Each row is one of 16 germanium-doped crystals. The columns hold substitution energy, distance to the site's neighbours and change in volume per atom. The values come from SevenNet-0 calculations run in SevenNet.

| crystal | crystal structure | defect | substitution energy (eV) | mean distance to neighbours (Å) | change in volume (%) |
|---|---|---|---|---|---|
| BPO4 | I-4 | Ge-doped, cell of 30 atoms | 4.1 | 1.754 | 3.6 |
| KBe2BO3F2 | R32 | Ge-doped, cell of 36 atoms | 4.0 | 1.773 | 3.0 |
| GaAlN2 | C222 | Ge-doped, −0.5% biaxial strain in the (110) plane, cell of 32 atoms | 2.7 | 1.916 | 0.9 |
| Al4SbP3 | Cm | Ge-doped, cell of 32 atoms | 1.3 | 2.446 | 0.8 |
| Sc2GaInO6 | R3 | Ge-doped, cell of 40 atoms | 1.1 | 1.964 | -0.5 |
| AlGaAg2Se4 | I-4 | Ge-doped, cell of 32 atoms | 1.1 | 2.492 | 0.5 |
| ZnSiP2 | R3m | Ge-doped, cell of 28 atoms | 0.8 | 2.431 | -2.0 |
| Ta2Si | I4/mcm | Ge-doped, cell of 24 atoms | 0.8 | 2.663 | 0.6 |
| GaInHgTe4 | I-4 | Ge-doped, cell of 35 atoms | 0.7 | 2.724 | -1.1 |
| AlGa5As6 | P3m1 | Ge-doped, cell of 36 atoms | 0.7 | 2.518 | 0.2 |
| Ga2InAs3 | Imm2 | Ge-doped, cell of 30 atoms | 0.7 | 2.509 | 0.1 |
| SrHfSb2 | R-3m | Ge-doped, cell of 28 atoms | 0.5 | 2.904 | -1.6 |
| SnO2 | P4_2/mnm | Ge-doped, cell of 24 atoms | 0.4 | 1.961 | -2.9 |
| ScGaInN3 | P3m1 | Ge-doped, cell of 24 atoms | 0.4 | 1.959 | -0.8 |
| TiAl3 | Cu3Au type | Ge-doped, cell of 32 atoms | 0.1 | 2.802 | 0.0 |
| TiAl2 | I4_1/amd | Ge-doped, cell of 24 atoms | -0.2 | 2.852 | -0.2 |

- Crystals with a higher substitution energy mostly have a larger change in volume per atom as well.
- Compare Ge-doped ZnSiP2 with Ge-doped TiAl3. The substitution energy of Ge-doped ZnSiP2, 0.8 eV, is higher than the 0.1 eV of Ge-doped TiAl3. The change in volume per atom of Ge-doped ZnSiP2, -2.0 %, is smaller than the 0.0 % of Ge-doped TiAl3. This goes against the tendency.
- The change in volume per atom ranges from -2.9 % for Ge-doped SnO2 to 3.6 % for Ge-doped BPO4.

Only neutral defects are included. The reservoir for exchanged atoms is the pure elements.